Calculated degree of spin polarisation near the Fermi level and density for crystals of space group P4/mmm

The following table holds calculated values of the degree of spin polarisation near the Fermi level and density for 11 crystals of space group P4/mmm. The calculations were done with PBEsol in VASP.

```
crystal    degree of spin polarisation (%)  density (g/cm³)
AlCo6Cu                                 79            8.509
VCd2Ge                                  59            8.188
MnZn2                                   55            6.394
VCr5Co4                                 54            8.096
Al2FeRu                                 48            7.038
Sr2NbFeO6                               41            5.738
Sr2Mn2O5                                40            5.532
Mn6Zn2SeC                               40            6.756
Sr2TiVO6                                35            5.351
MnFe6Ge                                 21            8.755
Mn6NiIr                                  4           11.129
```

Within this table, the density gives no clear indication of the degree of spin polarisation near the Fermi level. The 3 crystals that contain strontium have a mean density of 5.540 g/cm³, and the others one of 8.108 g/cm³. The highest density in the table is found for Mn6NiIr (11.129 g/cm³), and the lowest for Sr2TiVO6 (5.351 g/cm³).